# Calculated effective hole mass and band gap for crystals of space group P3m1

The table lists the effective hole mass and band gap of 11 crystals of space group P3m1, all calculated with PBE in CP2K. Structures used here come from earlier relaxations with PBEsol.

```json
[
  {"crystal": "HfSi3O8", "hole mass (mₑ)": 1.63, "band gap (eV)": 4.7},
  {"crystal": "AlBN2", "hole mass (mₑ)": 0.83, "band gap (eV)": 4.2},
  {"crystal": "Y3ScO6", "hole mass (mₑ)": 0.99, "band gap (eV)": 3.7},
  {"crystal": "Al3GaB2N6", "hole mass (mₑ)": 0.70, "band gap (eV)": 3.6},
  {"crystal": "LaSc3O6", "hole mass (mₑ)": 1.43, "band gap (eV)": 3.3},
  {"crystal": "Hf2SiPbO8", "hole mass (mₑ)": 3.96, "band gap (eV)": 1.5},
  {"crystal": "Al7InN8", "hole mass (mₑ)": 0.80, "band gap (eV)": 1.5},
  {"crystal": "YScN2", "hole mass (mₑ)": 0.45, "band gap (eV)": 1.3},
  {"crystal": "Ga3InB2N6", "hole mass (mₑ)": 0.75, "band gap (eV)": 0.9},
  {"crystal": "Al2Ga6As7P", "hole mass (mₑ)": 0.15, "band gap (eV)": 0.7},
  {"crystal": "YScAlN3", "hole mass (mₑ)": 0.43, "band gap (eV)": 0.3}
]
```

The effective hole mass is largest for Hf2SiPbO8 at 3.96 mₑ and smallest for Al2Ga6As7P at 0.15 mₑ. The effective hole mass and the band gap tend to move together. Where the effective hole mass is larger, the band gap is mostly larger too.

Compare Hf2SiPbO8 and AlBN2: the effective hole mass is 3.96 mₑ for Hf2SiPbO8 and 0.83 mₑ for AlBN2, while the band gap is 1.5 eV and 4.2 eV. Against the tendency, the band gap of Hf2SiPbO8 is smaller. The 4 crystals that contain oxygen have a mean effective hole mass of 2.00 mₑ, the others one of 0.59 mₑ.